## Computed work function and surface energy for films with (10-10) faces

For 10 films with (10-10) faces, the work function and surface energy given below were obtained from r2SCAN calculations carried out in VASP.

| crystal | crystal structure | film | work function (eV) | surface energy (J/m²) |
|---|---|---|---|---|
| Zn2Ag(10-10) | P6_3/mmc | 13.1 Å | 4.3 | 1.0 |
| WB3(10-10) | R-3m | 6.0 Å | 5.4 | 3.6 |
| SrAg4Sb2(10-10) | R-3m | 6.8 Å | 4.3 | 0.9 |
| NiS(10-10) | NiAs type | 8.8 Å | 5.5 | 0.6 |
| NbMo2(10-10) | P-3m1 | 11.6 Å | 4.0 | 3.1 |
| Na3P(10-10) | P6_3/mmc | 17.1 Å | 3.0 | 0.9 |
| GaCuO2(10-10) | R-3m | 6.0 Å | 6.0 | 1.8 |
| Cu2Ag(10-10) | P-3m1 | 9.3 Å | 4.5 | 1.2 |
| YOs2(10-10) | P6_3/mmc | 13.6 Å | 3.1 | 2.2 |
| Ti3Sn(10-10) | P6_3/mmc | 5.1 Å | 4.5 | 1.6 |

Among these crystals, WB3(10-10) has the highest surface energy (3.6 J/m²) and NiS(10-10) the lowest surface energy (0.6 J/m²). A comparison of the surface energy and work function columns reveals no consistent trend. The mean surface energy is 1.0 J/m² for the 3 crystals that contain silver and 2.0 J/m² for all other crystals in the table.